## A table of mean nearest-neighbour distance and in-plane Young's modulus for sheets that contain selenium

We look at 19 sheets that contain selenium in this table. The columns hold the mean nearest-neighbour distance and in-plane Young's modulus. Every value was calculated with VASP using PBE.

| crystal | mean nearest-neighbour distance (Å) | in-plane Young's modulus (N/m) |
|---|---|---|
| SiGeSe2S2 | 2.3937 | 78.0 |
| GeSnSe4 | 2.6290 | 59.7 |
| Pb2SeS | 2.7618 | 32.3 |
| Ga2SeS | 2.4285 | 70.7 |
| HfSeS | 2.5956 | 72.2 |
| Y2Se3 | 2.8148 | 68.3 |
| Nb2SeS3 | 2.4998 | 87.5 |
| MoSe2 | 2.5430 | 103.7 |
| ScSnSbSe4 | 2.8175 | 83.2 |
| GaTlSeS | 2.5614 | 47.9 |
| BiSbTeSe2 | 2.9252 | 55.3 |
| Ge2SeS | 2.4680 | 21.8 |
| TiSe2 | 2.5647 | 58.1 |
| Ga2Te2Se | 2.7542 | 47.6 |
| ZrTeSe | 2.7714 | 45.4 |
| Sn2SeS | 2.6800 | 26.8 |
| Al2SeS | 2.3995 | 73.8 |
| GaSe | 2.4737 | 65.3 |
| GeSb2Se4 | 2.7909 | 77.1 |

Look at the mean nearest-neighbour distance and in-plane Young's modulus columns side by side. No clear trend appears in this set. A similar mean nearest-neighbour distance does not mean a similar in-plane Young's modulus. Ge2SeS and GaSe show this. The mean nearest-neighbour distance is 2.4680 Å against 2.4737 Å, but the in-plane Young's modulus is 21.8 N/m against 65.3 N/m.